# Crystals of space group P6_3/mmc: mean nearest-neighbour distance and density

The table lists mean nearest-neighbour distance and density for 14 crystals of space group P6_3/mmc, calculated with rev-vdW-DF2 in CP2K. Mean atomic mass comes from the formula, not from the calculations.

| crystal | mean nearest-neighbour distance (Å) | density (g/cm³) | mean atomic mass (u) |
|---|---|---|---|
| NbS2 | 2.489 | 4.429 | 52.3 |
| Pd2Ge | 2.613 | 10.277 | 95.2 |
| MoSe2 | 2.549 | 6.725 | 84.6 |
| BaCuP | 2.745 | 5.407 | 77.3 |
| NbP | 2.447 | 5.311 | 61.9 |
| TiSn | 2.746 | 5.057 | 83.3 |
| KAuTe | 3.055 | 6.393 | 121.2 |
| Ti3Ga | 2.783 | 5.508 | 53.3 |
| NaNbS2 | 2.592 | 4.138 | 45.0 |
| Au | 2.903 | 18.618 | 197.0 |
| Si | 2.359 | 2.296 | 28.1 |
| CaCuP | 2.571 | 4.031 | 44.9 |
| ScN | 2.143 | 3.657 | 29.5 |
| SrCuP | 2.655 | 4.826 | 60.7 |

The mean atomic mass is mostly higher where the mean nearest-neighbour distance is larger. Against this tendency, the mean nearest-neighbour distance of Ti3Ga exceeds that of MoSe2 (2.783 Å against 2.549 Å), while its mean atomic mass is lower: 53.3 u against 84.6 u. In the series CaCuP 2.571 Å, SrCuP 2.655 Å, BaCuP 2.745 Å, one element moves down its group and the mean nearest-neighbour distance rises at each step. The mean nearest-neighbour distance is largest for KAuTe, at 3.055 Å, and smallest for ScN, at 2.143 Å.